Below you'll find elastic constant C44 and volume per atom of 17 crystals of space group P4/mmm, as calculated with PET-OMat-S in UPET. These results say nothing about whether all the crystals can be made, and some of them exist only on paper.

```
crystal    C44 (GPa)  volume per atom (Å³)
TaRh6W         186.1                 14.56
TaVIr2         134.8                 14.98
Fe2Ni9Pt       124.4                 11.38
MnFe2Co9       122.7                 11.01
Ni9PtRu2       122.4                 11.78
NiPt           111.6                 13.32
AgMo3           92.7                 16.47
Ba2VSbO6        89.7                 14.05
Ba2ScNbO6       84.5                 14.52
Al3Co2Ag        71.8                 13.27
ZrPdSi2         43.7                 15.85
Zr2ZnPd         41.9                 18.71
LuCd2Pt         26.5                 20.88
MgCuSbBr        15.1                 23.25
LaTiSO2         14.3                 15.38
TeSeO2          12.5                 21.85
Sr2MnHgO4        7.3                 17.71
```

By and large, the volume per atom is smaller for crystals whose elastic constant C44 is higher. Against the tendency, TaVIr2 and Al3Co2Ag stand the other way round in volume per atom: TaVIr2 has the higher elastic constant C44 (134.8 GPa vs. 71.8 GPa), but a volume per atom of 14.98 Å³, which is larger than 13.27 Å³. The same thing happens with TaRh6W and Ni9PtRu2. Although TaRh6W has a higher elastic constant C44 (186.1 GPa vs. 122.4 GPa), its volume per atom is larger, with 14.56 Å³ for TaRh6W against 11.78 Å³ for Ni9PtRu2. Mean elastic constant C44: 119.5 GPa for the 3 crystals that contain nickel, 67.4 GPa for all the others. The highest elastic constant C44 in the table belongs to TaRh6W at 186.1 GPa, and the lowest to Sr2MnHgO4 at 7.3 GPa.